# Net spin moment per atom and elastic constant C11 computed for crystals of space group Fd-3m

What follows is a table of net spin moment per atom and elastic constant C11 for 6 crystals of space group Fd-3m, computed with PBE in the unnamed code.

| crystal | net moment per atom (μB) | C11 (GPa) |
|---|---|---|
| MnO2 | 1.00 | 168.2 |
| MnTe2 | 0.99 | 39.8 |
| Rh | 0.53 | 279.7 |
| Co | 1.74 | 278.3 |
| MnSe2 | 0.97 | 51.5 |
| MnS2 | 0.98 | 68.2 |

- The net spin moment per atom does not follow the elastic constant C11 in any obvious way in this set.
- Rh and Co have nearly the same elastic constant C11 (279.7 GPa and 278.3 GPa), but their net spin moment per atom differs clearly: 0.53 μB against 1.74 μB.
- The elastic constant C11 ranges from 39.8 GPa for MnTe2 up to 279.7 GPa for Rh.